## Computed elastic constant C33 and Debye temperature: crystals of space group P-6m2

Using SevenNet 0.13.0 with SevenNet-l3i5, we computed elastic constant C33 and Debye temperature for 14 crystals of space group P-6m2. The values follow. The mean atomic mass is taken from the formula rather than computed.

| crystal | C33 (GPa) | elastic Debye temperature (K) | mean atomic mass (u) |
|---|---|---|---|
| TaNbC2 | 756.6 | 532.2 | 74.47 |
| TiNb2CN2 | 623.7 | 591.2 | 45.62 |
| PdIrRe6 | 584.1 | 306.4 | 176.99 |
| HfNbC2 | 525.7 | 534.2 | 73.85 |
| Zr2Ta3NbN6 | 506.6 | 537.2 | 75.19 |
| TiNbN2 | 411.7 | 647.7 | 42.20 |
| Mo2AlC | 408.9 | 454.3 | 57.72 |
| Co12PdIr3 | 380.2 | 364.7 | 86.89 |
| Fe3Co4Ni | 301.5 | 420.8 | 57.74 |
| GaNi6Sn | 276.5 | 351.0 | 67.57 |
| ScGaIn2O6 | 243.2 | 467.1 | 44.03 |
| MgTaInC | 136.2 | 263.4 | 83.02 |
| AlGaIn2S6 | 112.2 | 301.1 | 51.87 |
| AlGaIn2Se6 | 66.4 | 196.1 | 80.02 |

The highest Debye temperature belongs to TiNbN2 (647.7 K), the lowest to AlGaIn2Se6 (196.1 K). Where the Debye temperature is higher, the elastic constant C33 is usually higher too. An exception: ScGaIn2O6 has the higher Debye temperature (467.1 K against 306.4 K for PdIrRe6) but a lower elastic constant C33 (243.2 GPa against 584.1 GPa). Crystals that contain niobium (5 in all) average 568.5 K in Debye temperature, against 347.2 K for the remaining ones.